The table below gives the minimum direct gap and ionisation energy for 7 films with (010) faces that contain oxygen. All values were obtained from r2SCAN calculations carried out in VASP. The geometries underlying these results were relaxed with PBEsol in a preceding step.

| crystal | crystal structure | film | minimum direct gap (eV) | ionisation energy (eV) |
|---|---|---|---|---|
| SnSiO4(010) | Pc | 10.7 Å | 3.5 | 8.3 |
| SiGeN2O(010) | Cm | 6.0 Å | 2.4 | 6.9 |
| NaHO(010) | P2_1/m | 5.1 Å | 3.1 | 4.4 |
| Al2O3(010) | Pbcn | 9.6 Å | 3.2 | 6.7 |
| TaNbO5(010) | P2_1/m | 3.8 Å | 3.2 | 7.0 |
| Ta2O5(010) | Cmmm | 19.5 Å | 2.4 | 5.9 |
| Li2PdO2(010) | Immm | 7.6 Å | 1.7 | 4.2 |

The minimum direct gap ranges from 1.7 eV for Li2PdO2(010) to 3.5 eV for SnSiO4(010). In general, the minimum direct gap increases with the ionisation energy, so that a higher ionisation energy mostly goes along with a larger minimum direct gap. This trend is not without exceptions. SiGeN2O(010) has a higher ionisation energy than NaHO(010) (6.9 eV against 4.4 eV), yet its minimum direct gap is smaller (2.4 eV against 3.1 eV).